### Calculated minimum direct gaps for crystals of three elements

For 9 crystals of three elements, minimum direct gaps were calculated with HSE06 in the unnamed code and are given in the table. The structures used here came from an earlier relaxation with r2SCAN. The mean atomic mass came from the formula, not from the calculations.

| crystal | structure | minimum direct gap (eV) | mean atomic mass (u) |
|---|---|---|---|
| CdHg2S3 | Imm2 | 0.9 | 101.63 |
| BeHg2S3 | Imm2 | 1.5 | 84.40 |
| Mg2Cd3Te5 | R3m | 1.9 | 102.38 |
| TiWO5 | I4mm | 2.0 | 44.53 |
| Sc3InN4 | Pmm2 | 2.5 | 38.21 |
| ScTlS2 | P6_3/mmc | 2.7 | 78.36 |
| Sr3Ti2O7 | I4/mmm | 3.7 | 39.22 |
| ZnAgF3 | cubic perovskite | 4.6 | 46.05 |
| Y2Si2O7 | P2_1/m | 7.2 | 31.45 |

In minimum direct gap, the table spanned 0.9 eV (CdHg2S3) to 7.2 eV (Y2Si2O7). A tendency showed between minimum direct gap and mean atomic mass: as one rose, the other mostly fell.

ZnAgF3 and Sc3InN4 did not fit the tendency. ZnAgF3 had the larger minimum direct gap, 4.6 eV against 2.5 eV, and still the higher mean atomic mass, 46.05 u against 38.21 u. The 3 crystals that contain sulfur had a mean minimum direct gap of 1.7 eV, the others one of 3.6 eV.